**Gap between filled and empty levels and maximum atomic spin moment of point defects in crystals that contain germanium**

This screening covered 8 point defects in crystals that contain germanium. Their gap between filled and empty levels and maximum atomic spin moment were computed with HSE06@PBE in GPAW and are collected in the table. All calculations start from structures previously relaxed with PBE.

| crystal | crystal structure | defect | gap between filled and empty levels (eV) | max. spin moment of an atom (μB) |
|---|---|---|---|---|
| Si5GeN8 | I-4 | N vacancy (next to 1 Ge and 2 Si), cell of 27 atoms | 1.02 | 0.2 |
| Si2GeO6 | C2 | 16.7% H | 1.79 | 0.2 |
| Mg2GeSnN4 | Pc | 12.5% C | 1.40 | 0.2 |
| Si3Ge3N8 | Cc | C-doped, cell of 28 atoms | 2.29 | 0.3 |
| Rb2GeS3 | C2/m | 16.7% N | 2.03 | 0.3 |
| Si3GeO8 | Cmmm | 12.5% N | 2.79 | 0.3 |
| SiGeO4 | C2 | N-doped, cell of 36 atoms | 3.23 | 0.3 |
| GeO2 | P4_2/mnm | F interstitial, cell of 25 atoms | 3.06 | 0.4 |

Where the maximum atomic spin moment is larger, the gap between filled and empty levels is usually larger too. Compare the F interstitial in GeO2 and N-doped SiGeO4. The maximum atomic spin moment of the F interstitial in GeO2 (0.4 μB) is larger than that of N-doped SiGeO4 (0.3 μB), but the gap between filled and empty levels of the F interstitial in GeO2 (3.06 eV) is smaller than that of N-doped SiGeO4 (3.23 eV).

Averaged over the 4 crystals that contain oxygen, the gap between filled and empty levels is 2.72 eV. For the remaining crystals the mean is 1.69 eV. Of all the crystals in the table, N-doped SiGeO4 has the largest gap between filled and empty levels (3.23 eV) and the N vacancy in Si5GeN8 has the smallest gap between filled and empty levels (1.02 eV).